## The substitution energy and change in volume per atom of silver-doped crystals from calculations

This table gives calculated substitution energy and change in volume per atom for 15 silver-doped crystals. All values come from PBEsol calculations that we run in VASP 6.6.1.

\begin{tabular}{lrrrr}
\hline
crystal & crystal structure & defect & substitution energy (eV) & change in volume (\%) \\
\hline
InPd & CsCl type & Ag-doped, cell of 32 atoms & 0.299 & -0.726 \\
PdIr2 & I4/mmm & Ag-doped, −0.8\% biaxial strain in the (001) plane, cell of 27 atoms & 1.093 & 0.442 \\
CdHg5Te6 & P1 & Ag-doped, cell of 24 atoms & 0.478 & -1.635 \\
Mg2Sc & P6\_3/mmc & Ag-doped, cell of 24 atoms & -0.174 & -1.966 \\
SiO2 & P4\_2/mnm & Ag-doped, cell of 24 atoms & 10.595 & 5.703 \\
Mg5Zn & P2/m & Ag-doped, cell of 24 atoms & -0.331 & -0.141 \\
ScAuSi & P-6m2 & Ag-doped, cell of 24 atoms & 0.916 & 0.060 \\
Au & fcc & Ag-doped, cell of 27 atoms & -0.184 & -0.109 \\
LiMg7 & P-6m2 & Ag-doped, cell of 24 atoms & -0.343 & -2.460 \\
Al2Cu & P-3m1 & Ag-doped, +2\% biaxial strain in the (0001) plane, cell of 27 atoms & 0.172 & 0.816 \\
Ni3Si & Cu3Au type & Ag-doped, cell of 32 atoms & 1.731 & 2.113 \\
Zr3Ti2Si3 & P6\_3/mcm & Ag-doped, cell of 32 atoms & 2.106 & 0.464 \\
Cd4Te3Se & R3m & Ag-doped, cell of 32 atoms & 1.427 & -0.889 \\
LaMg2 & cubic Laves & Ag-doped, cell of 24 atoms & -0.325 & -1.862 \\
CdHg2Se3 & P3m1 & Ag-doped, cell of 24 atoms & 0.737 & -1.377 \\
\hline
\end{tabular}

Most crystals follow one pattern here: the higher the substitution energy, the larger the change in volume per atom. Compared with Ag-doped Al2Cu, Ag-doped Cd4Te3Se goes against the trend. It has a higher substitution energy, 1.427 eV instead of 0.172 eV, and still its change in volume per atom of −0.889 % is smaller than the 0.816 % of Ag-doped Al2Cu. The mean substitution energy is 3.837 eV for the 4 crystals that contain silicon, compared with 0.259 eV for the rest of the table.

These energies describe neutral defects, with atoms exchanged with the pure elements.